Below are elastic constant C12 and electron–phonon coupling constant for 10 crystals of space group P4/mmm. They come from calculations with r2SCAN, carried out in the unnamed plane-wave code.

| crystal | C12 (GPa) | electron–phonon coupling λ |
|---|---|---|
| TiAlW2 | 169 | 0.390 |
| CuIr | 212 | 0.684 |
| NbMo3 | 218 | 0.264 |
| Ta2RuW | 192 | 0.196 |
| TiTaGe2 | 151 | 0.638 |
| ZrTiC2 | 129 | 0.291 |
| Al2CuRu | 126 | 0.292 |
| TiTaRu2 | 178 | 0.762 |
| TiNbC2 | 174 | 0.585 |
| IrRu | 128 | 0.540 |

The highest elastic constant C12 in the table belongs to NbMo3 (218 GPa), the lowest to Al2CuRu (126 GPa). Electron–phonon coupling constant and elastic constant C12 do not appear to be connected in any clear way here.